The table lists the outward shift of the neighbours, defect formation energy and maximum shift of a host atom of 10 silicon vacancies in crystals that contain germanium, as calculated with PBEsol in GPAW.

| crystal | crystal structure | defect | mean outward shift of neighbours (Å) | defect formation energy (eV) | max. shift of a host atom (Å) |
|---|---|---|---|---|---|
| Ti4Si3Ge | P2/m | Si vacancy (site 2 of 3), cell of 31 atoms | -0.02 | 2.4 | 0.1 |
| Si11Ge5 | Pm | Si vacancy (site 1 of 11), cell of 31 atoms | -0.24 | 2.4 | 0.3 |
| Si8Ge3Sn | P3m1 | Si vacancy (site 5 of 8), cell of 35 atoms | -0.38 | 2.5 | 0.6 |
| Si2Ge5 | C2/m | Si vacancy (next to 3 Ge and 1 Si), cell of 27 atoms | -0.48 | 2.6 | 1.1 |
| Si14GePb | P-42m | Si vacancy (site 3 of 5), cell of 31 atoms | -0.33 | 2.7 | 0.6 |
| Si7Ge5 | Cm | Si vacancy (site 6 of 7), cell of 35 atoms | -0.25 | 2.7 | 0.4 |
| NbWSi3Ge | Amm2 | Si vacancy (next to 3 Ge, 3 Nb, 2 Si and 2 W), cell of 35 atoms | 0.00 | 3.0 | 0.1 |
| SiGe | P3m1 | Si vacancy (next to 4 Si), cell of 31 atoms | -0.16 | 3.1 | 0.5 |
| Si5Ge | Imm2 | Si vacancy (next to 2 Ge and 2 Si), cell of 29 atoms | -0.28 | 3.1 | 0.4 |
| SiGeO4 | P-42_1m | Si vacancy, cell of 23 atoms | 0.10 | 14.4 | 0.1 |

Crystals with a larger maximum shift of a host atom tend to have a smaller outward shift of the neighbours. Against this trend, the outward shift of the neighbours of the Si vacancy in SiGe (-0.16 Å) is larger than that of the Si vacancy in Si7Ge5 (-0.25 Å), even though the maximum shift of a host atom of the Si vacancy in SiGe (0.5 Å) is larger than that of the Si vacancy in Si7Ge5 (0.4 Å). Defect energies are given for neutral defects, with atoms exchanged with the pure elements.